## Crystals with the fcc structure: calculated density of states near the Fermi level and Fermi velocity

For 12 crystals with the fcc structure, the density of states near the Fermi level and Fermi velocity were calculated with PBE+SOC using Elk, and the results are collected in the table. The crystal structures had been relaxed beforehand with PBEsol.

```
crystal  DOS within 0.2 eV of the Fermi level (states/eV per atom)  mean Fermi velocity (×10⁵ m/s)
Ag                                                            0.27                            14.2
Au                                                            0.30                            12.9
Ir                                                            0.91                             7.4
Ru                                                            1.06                             6.9
Co                                                            1.13                             3.7
Y                                                             1.47                             3.7
Pt                                                            1.58                             4.1
Ni                                                            1.58                             2.9
La                                                            1.84                             4.5
Sc                                                            1.86                             2.7
Pd                                                            2.05                             2.9
Gd                                                            2.70                             2.1
```

A higher density of states near the Fermi level tended to go with a lower Fermi velocity in this set. La did not follow this tendency. Its density of states near the Fermi level was higher than that of Co (1.84 states/eV per atom against 1.13 states/eV per atom), yet its Fermi velocity was higher, at 4.5 ×10⁵ m/s against 3.7 ×10⁵ m/s. Gd gave the highest density of states near the Fermi level of all the crystals listed (2.70 states/eV per atom), and Ag gave the lowest density of states near the Fermi level (0.27 states/eV per atom).